For 13 crystals of four elements, the effective electron mass and minimum direct gap were calculated with TASK in GPAW and are given in the table. Structure relaxation had been done separately with r2SCAN.

```
crystal             electron mass (mₑ)  minimum direct gap (eV)
Cs2NaYF6 (Fm-3m)                  3.69                     10.2
Hf2SiSnO8 (I-4m2)                 0.75                      5.2
NbAlSi2O8 (I-4m2)                 1.87                      4.4
ScNbSi2O8 (I-4m2)                 2.44                      3.9
Ba2MgWO6 (Fm-3m)                  1.26                      3.8
MgWPb2O6 (Fm-3m)                  1.08                      3.5
MgCdSeS (Pmm2)                    0.26                      3.3
Ba2ZrTiO6 (Fm-3m)                 0.73                      3.2
Zn4TeSe2S (Cm)                    0.18                      2.5
Ba2TiPbO6 (Fm-3m)                 0.36                      2.3
Zn2CdTeSe2 (P3m1)                 0.15                      1.1
HfTiPt2S8 (C2/m)                  0.49                      1.1
NaGa2CuTe4 (I-42m)                0.13                      0.6
```

The values of effective electron mass span from 3.69 mₑ for Cs2NaYF6 down to 0.13 mₑ for NaGa2CuTe4. A larger effective electron mass mostly goes with a larger minimum direct gap in this table. HfTiPt2S8 and Zn4TeSe2S are one exception to this tendency: HfTiPt2S8 has the larger effective electron mass (0.49 mₑ against 0.18 mₑ), yet its minimum direct gap is smaller (1.1 eV against 2.5 eV). The 3 crystals that contain tellurium have a mean effective electron mass of 0.15 mₑ. The others have a mean effective electron mass of 1.29 mₑ.